# Point defects in crystals that contain aluminium: calculated maximum shift of a host atom, maximum gap near the Fermi level and defect formation energy

The maximum shift of a host atom, maximum gap near the Fermi level and defect formation energy shown here for 6 point defects in crystals that contain aluminium were not measured but calculated, with PBE as implemented in VASP.

\begin{tabular}{lrrrrr}
\hline
crystal & crystal structure & defect & max. shift of a host atom (Å) & max. gap near the Fermi level (eV) & defect formation energy (eV) \\
\hline
Al5GaAs6 & Pmm2 & Cu interstitial, cell of 25 atoms & 0.2 & 0.918 & 1.822 \\
Al3Ga2InN6 & Cm & Al vacancy (site 3 of 3), cell of 35 atoms & 0.3 & 1.365 & 8.777 \\
Al4InAs2P3 & R3m & Al interstitial, cell of 31 atoms & 0.6 & 0.466 & 2.904 \\
Al6AsP5 & Pmm2 & H interstitial, cell of 25 atoms & 0.9 & 0.929 & 1.883 \\
AlInS3 & R3c & Al interstitial, cell of 31 atoms & 1.8 & 0.445 & 1.403 \\
Al5GaInAs7 & Cm & As interstitial, cell of 29 atoms & 2.1 & 0.257 & 2.954 \\
\hline
\end{tabular}

The maximum gap near the Fermi level and the maximum shift of a host atom tended to move in opposite directions: where the maximum gap near the Fermi level was larger, the maximum shift of a host atom was usually smaller. This did not hold for the Al vacancy in Al3Ga2InN6 and the Cu interstitial in Al5GaAs6. The maximum gap near the Fermi level of the Al vacancy in Al3Ga2InN6, 1.365 eV, exceeded that of the Cu interstitial in Al5GaAs6, 0.918 eV, but the maximum shift of a host atom of the Al vacancy in Al3Ga2InN6 was larger, at 0.3 Å against 0.2 Å. Among these crystals, the As interstitial in Al5GaInAs7 had the smallest maximum gap near the Fermi level (0.257 eV) and the Al vacancy in Al3Ga2InN6 the largest (1.365 eV). The defects were treated as neutral, and their energies referred to atoms exchanged with the pure elements.